Maximum atomic spin moment and gap between filled and empty levels across point defects in crystals that contain silicon

We ran LAK in VASP on 15 point defects in crystals that contain silicon. What came out is the maximum atomic spin moment and gap between filled and empty levels you see in the table. One thing to know: the crystal structures came from an earlier relaxation with r2SCAN.

| crystal | crystal structure | defect | max. spin moment of an atom (μB) | gap between filled and empty levels (eV) |
|---|---|---|---|---|
| SiGe5N8 | Pm | Bi-doped, cell of 28 atoms | 0.22 | 0.104 |
| HfSiC2 | P3m1 | As-doped, cell of 32 atoms | 0.15 | 0.270 |
| Si2SnN4 | Cc | Sn vacancy, cell of 27 atoms | 0.62 | 0.997 |
| ZrSiO4 | I4_1/a | Zr vacancy, cell of 23 atoms | 0.89 | 0.000 |
| SiC | zinc blende | 6.25% V | 1.00 | 0.000 |
| Hf2Si3C5 | R3m | V-doped, cell of 30 atoms | 0.57 | 0.000 |
| TiSiO4 | F-43m | Al-doped, cell of 24 atoms | 0.12 | 0.000 |
| TiSiC2 | P3m1 | Sb-doped, cell of 32 atoms | 0.11 | 0.000 |
| Si3GeO8 | C2 | B-doped, cell of 24 atoms | 0.26 | 0.343 |
| MgSiN2 | Pna2_1 | Mg vacancy, cell of 31 atoms | 0.50 | 0.206 |
| Si2GeSnO8 | Cmm2 | Si vacancy (site 2 of 2), cell of 23 atoms | 0.56 | 0.000 |
| SiGe2Sn3N8 | Imm2 | Sn vacancy (4-fold site), cell of 27 atoms | 0.41 | 0.000 |
| Si3Ge3N8 | Cc | Ge vacancy (site 1 of 3), cell of 27 atoms | 0.72 | 0.777 |
| TiSi2GeO8 | Immm | P-doped, cell of 36 atoms | 0.40 | 0.435 |
| SiO2 | P3_221 | H-doped, cell of 27 atoms | 0.29 | 2.639 |

What about the maximum atomic spin moment and the gap between filled and empty levels? In this table I don't see a clear link between them. Split the table. The 3 crystals that contain titanium have a mean maximum atomic spin moment of 0.21 μB. The others have 0.52 μB. For the maximum atomic spin moment, the two ends are SiC with 6.25% V at 1.00 μB and Sb-doped TiSiC2 at 0.11 μB.